# Table of volume per atom and formation energy for crystals with the zinc-blende structure

For 8 crystals with the zinc-blende structure I ran PET-OMAD-S calculations in UPET. The table shows the resulting volume per atom and formation energy. The average atomic mass is fixed by the formula, so it doesn't depend on the calculations.

| crystal | volume per atom (Å³) | mean atomic mass (u) | formation energy (eV/atom) |
|---|---|---|---|
| LuSe | 29.01 | 127.0 | −1.1811 |
| CuI | 26.42 | 95.2 | −0.2479 |
| InAs | 28.27 | 94.9 | −0.1975 |
| GaAs | 22.72 | 72.3 | −0.3113 |
| NbP | 21.11 | 61.9 | −0.0190 |
| AlAs | 22.90 | 51.0 | −0.4309 |
| BAs | 13.63 | 42.9 | −0.0228 |
| VN | 10.50 | 32.5 | −1.0025 |

The mean atomic mass and the volume per atom follow each other fairly well: a higher mean atomic mass mostly means a larger volume per atom, with some exceptions. I'd point to CuI and InAs as one exception. The mean atomic mass is 95.2 u for CuI and 94.9 u for InAs, while the volume per atom is 26.42 Å³ for CuI and 28.27 Å³ for InAs, so the volume per atom of CuI is smaller despite its higher mean atomic mass.

The volume per atom ranges from 10.50 Å³ for VN up to 29.01 Å³ for LuSe. In the series BAs 13.63 Å³, AlAs 22.90 Å³, GaAs 22.72 Å³, InAs 28.27 Å³, where only one element changes down a group, the volume per atom goes up at some steps and down at others.